**Computed formation energy, minimum direct gap and mean nearest-neighbour distance for crystals that contain fluorine**

Below are 15 crystals that contain fluorine. The formation energy, minimum direct gap and mean nearest-neighbour distance shown for them are LDA results from SIESTA 5.4.2.

| crystal | formation energy (eV/atom) | minimum direct gap (eV) | mean nearest-neighbour distance (Å) |
|---|---|---|---|
| GaHF2 (P4/mmm) | −1.843 | 1.63 | 1.781 |
| Cd2HgF6 (Immm) | −2.218 | 2.06 | 2.304 |
| NaTlF2 (R-3m) | −2.372 | 2.74 | 2.407 |
| ZnCd2F6 (P-3m1) | −2.504 | 3.55 | 2.186 |
| RbNaPb2F6 (P4/mmm) | −2.530 | 3.29 | 2.457 |
| SnF2 (fluorite) | −2.580 | 3.13 | 2.469 |
| MgAgF3 (cubic perovskite) | −2.850 | 2.55 | 2.077 |
| RbZnF3 (cubic perovskite) | −2.920 | 5.58 | 2.186 |
| AlTlF4 (P4/mmm) | −3.268 | 4.19 | 1.963 |
| SrCdF4 (R-3m) | −3.368 | 4.54 | 2.329 |
| YTaPb2F12 (C222) | −3.446 | 4.36 | 2.096 |
| NaMgF3 (Cmcm) | −3.658 | 6.88 | 2.020 |
| Ca2YTaF12 (C222) | −4.066 | 4.44 | 2.065 |
| Sr2YTaF12 (C222) | −4.103 | 4.54 | 2.091 |
| Ba2YTaF12 (C222) | −4.105 | 4.69 | 2.115 |

GaHF2 has the highest formation energy here, −1.843 eV/atom. Ba2YTaF12 has the lowest, −4.105 eV/atom. The minimum direct gap and the formation energy tend to go opposite ways. A larger minimum direct gap usually comes with a lower formation energy. There can be exceptions. RbZnF3 and Ca2YTaF12 break the pattern. The minimum direct gap of RbZnF3 is larger: 5.58 eV against 4.44 eV. But its formation energy is higher: −2.920 eV/atom against −4.066 eV/atom. The same thing happens with ZnCd2F6 and MgAgF3. ZnCd2F6 has a minimum direct gap of 3.55 eV, and MgAgF3 has 2.55 eV. That gives ZnCd2F6 the larger minimum direct gap. But in formation energy it is −2.504 eV/atom against −2.850 eV/atom, so ZnCd2F6's formation energy is higher.